Calculated effective electron mass and band gap for crystals that contain germanium

This section looks at 15 crystals that contain germanium. For each of them, the effective electron mass and band gap were calculated with PBEsol, using VASP 6.6.1.

| crystal | structure | electron mass (mₑ) | band gap (eV) |
|---|---|---|---|
| Ti4Ni4Si3Ge | P-43m | 0.846 | 0.734 |
| Hf2SiGeO8 | P3m1 | 0.599 | 3.769 |
| HfSi2Ge2Sn3O16 | P1 | 0.581 | 2.970 |
| KGe2BiO6 | I-42m | 0.580 | 1.169 |
| Cs3Rb3Au2Ge8 | Pmm2 | 0.551 | 0.742 |
| Sr2MgGe2O7 | P-42_1m | 0.404 | 3.636 |
| Hf2Zn2GeO8 | C2/m | 0.380 | 2.620 |
| Zr2HfGeO8 | Pmmm | 0.365 | 1.405 |
| Si2GeSnO8 | C2/m | 0.300 | 2.532 |
| Ge2PbTe2Se | P1 | 0.276 | 0.541 |
| SiGePbN4 | Pm | 0.214 | 0.476 |
| SiGeSn6O16 | Immm | 0.197 | 1.022 |
| Zn2GePb2O8 | C2/m | 0.172 | 0.355 |
| Zn2Cd2GeSnO8 | Pmm2 | 0.157 | 0.576 |
| GeSn5N8 | R-3m | 0.100 | 0.301 |

Looking at the effective electron mass, the two ends of the range are Ti4Ni4Si3Ge with 0.846 mₑ and GeSn5N8 with 0.100 mₑ. The effective electron mass and the band gap seem to follow each other: in most cases, a crystal with a larger effective electron mass also has a larger band gap. Ti4Ni4Si3Ge and Hf2Zn2GeO8 go against this tendency. Ti4Ni4Si3Ge has the larger effective electron mass of the two (0.846 mₑ against 0.380 mₑ), but its band gap (0.734 eV) is smaller than that of Hf2Zn2GeO8 (2.620 eV).